Calculated distance to the site's neighbours, change in volume per atom and substitution energy of point defects in crystals that contain germanium

This table holds 8 point defects in crystals that contain germanium. Each row gives the distance to the site's neighbours, change in volume per atom and substitution energy, calculated with PET-OMAD-S in UPET 0.3.1.

```
crystal   crystal structure                      defect  mean distance to neighbours (Å)  change in volume (%)  substitution energy (eV)
SiGe4C5                  Cm  Bi-doped, cell of 30 atoms                             2.27                 3.229                       2.8
Si4Ge3C               P-43m  Bi-doped, cell of 32 atoms                             2.48                 3.057                       1.5
CaBe2Ge2             P4/nmm  In-doped, cell of 30 atoms                             2.52                 1.825                       1.2
Si5Ge3                  R3m  Sb-doped, cell of 32 atoms                             2.58                 1.625                       0.8
Ge                 P6_3/mmc  In-doped, cell of 36 atoms                             2.57                 1.374                       0.5
Ge3Sn3N8               Imm2  Ga-doped, cell of 28 atoms                             2.02                 0.573                      -0.1
SiGe7                   R3m  Al-doped, cell of 32 atoms                             2.43                 0.189                       0.2
SiGe               wurtzite  As-doped, cell of 36 atoms                             2.43                 0.113                       0.3
```

As a rule, a higher substitution energy comes with a larger change in volume per atom. The rule is a tendency, not a law. Ga-doped Ge3Sn3N8 has a substitution energy of -0.1 eV and a change in volume per atom of 0.573 %. As-doped SiGe has a higher substitution energy, 0.3 eV. Its change in volume per atom, 0.113 %, is nonetheless smaller. This pair goes against the trend. At the top of the substitution energy scale stands Bi-doped SiGe4C5, with 2.8 eV. At the bottom stands Ga-doped Ge3Sn3N8, with -0.1 eV. All defects here are neutral, and we take their energies for atoms exchanged with the pure elements.